For 13 films with (010) faces, the density of states near the Fermi level and work function given here were obtained from calculations with PBEsol, performed in GPAW.

```
crystal            crystal structure                     film  DOS within 0.2 eV of the Fermi level (states/eV per atom)  work function (eV)
Ni2SiGe(010)                  Pmn2_1                   10.5 Å                                                       0.43                4.73
HfTi2CN2(010)                   Imm2                    8.7 Å                                                       0.28                3.05
Si3Sn2C(010)                    Imm2                   17.7 Å                                                       0.23                4.44
Ca2GaSn(010)                    Amm2                    6.8 Å                                                       0.71                3.41
RuWP2(010)                    Pmn2_1                    5.8 Å                                                       0.53                4.71
TiNiS2(010)                     Imm2                   11.2 Å                                                       0.56                5.13
Al3Cu2(010)                        –   9 Å, Al at the surface                                                       0.36                4.17
W3Si5Ge(010)                      Cm                    4.6 Å                                                       0.47                4.59
WMo3(010)                       Immm                    4.4 Å                                                       1.08                4.52
Ti2VSi3(010)                       –   12 Å, V at the surface                                                       0.81                4.00
TiTa3Nb2(010)                      –  14 Å, Ti at the surface                                                       1.52                4.60
Al2GaInTe3Se(010)               Immm                    5.8 Å                                                       0.39                4.11
Ta2AsP(010)                     Imm2                    6.8 Å                                                       0.53                4.78
```

Among the crystals in the table, TiTa3Nb2(010) has the highest density of states near the Fermi level, at 1.52 states/eV per atom, and Si3Sn2C(010) has the lowest density of states near the Fermi level, at 0.23 states/eV per atom. No evident connection between the density of states near the Fermi level and the work function can be discerned in these data.